The table below lists the shear modulus and bulk modulus of 12 crystals that contain manganese, calculated with SevenNet-0 in SevenNet.

```
crystal     structure  shear modulus (GPa)  bulk modulus (GPa)
Mn3FeIr12       Im-3m                   71                 276
MnZn4S5        P6_3mc                   25                  65
Ti3Mn4Mo         Fmmm                   60                 189
MnSiO3            R-3                   68                 179
MnFe2CoNi8       C2/m                   57                 174
Mn3Zn4Cu        Im-3m                   19                  74
MnPd           P4/mmm                   22                 132
ZrHfMn           Imma                   23                 145
MnFeCoNi5        Pmmm                   58                 153
Mn3Co4WP4          Pm                   46                 151
MnInNi2         Pm-3m                   21                 118
MnFeB2         Pmc2_1                   88                 241
```

Among these crystals, Mn3FeIr12 has the highest bulk modulus, at 276 GPa, and MnZn4S5 the lowest, at 65 GPa. Crystals with a higher shear modulus tend to have a higher bulk modulus as well. The comparison of MnZn4S5 with MnPd departs from the trend: the shear modulus is 25 GPa for MnZn4S5 and 22 GPa for MnPd, but the bulk modulus is 65 GPa and 132 GPa, so MnZn4S5 has the lower value. Splitting the table by whether the crystals contain iron gives a mean bulk modulus of 211 GPa for those 4 and 132 GPa for the rest.